## On the maximum instantaneous d-shell moment, band gap and maximum lasting d-shell moment of crystals that contain manganese

Calculated values of the maximum instantaneous d-shell moment, band gap and maximum lasting d-shell moment are given below for 11 crystals that contain manganese. They were obtained with PBEsol+DMFT, using w2dynamics. The crystal structures had been relaxed beforehand with HSE06. DMFT describes the paramagnet at 600 K. It should be borne in mind that the mean atomic mass is determined by the chemical formula alone and was not calculated.

```
crystal             max. instantaneous moment of a d shell (μB)  band gap (eV)  mean atomic mass (u)  max. lasting moment of a d shell (μB)
BaMnF6 (Fm-3m)                                             3.10            3.8                 38.28                                  2.952
Mn3CdTe4 (P-43m)                                           4.85            1.7                 98.45                                  4.827
MgMnW2O8 (P-1)                                             4.82            2.8                 47.91                                  4.802
MgMnW2O8 (P2)                                              4.82            2.5                 47.91                                  4.796
MnCu2SiS4 (Pmn2_1)                                         4.81            2.3                 42.29                                  4.791
MgMnF6 (Fm-3m)                                             3.08            3.2                 24.15                                  2.930
SrMnWO6 (P312)                                             3.14            2.4                 46.93                                  2.942
SrMnTeO6 (P312)                                            3.17            2.7                 40.68                                  2.965
SrMnSO6 (P312)                                             3.16            2.5                 30.07                                  2.954
ZrMnIrGe (F-43m)                                           1.84            0.0                102.75                                  0.251
Mn5HgSe2S4 (P3m1)                                          4.84            1.1                 63.46                                  4.821
```

The maximum instantaneous d-shell moment tends to be larger where the maximum lasting d-shell moment is larger. An exception is provided by BaMnF6 and SrMnWO6. The maximum lasting d-shell moment is larger for BaMnF6, at 2.952 μB compared with 2.942 μB, yet the maximum instantaneous d-shell moment of BaMnF6 is smaller, at 3.10 μB compared with 3.14 μB. At one end of the range lies Mn3CdTe4, with a maximum instantaneous d-shell moment of 4.85 μB, and at the other end lies ZrMnIrGe, with a maximum instantaneous d-shell moment of 1.84 μB.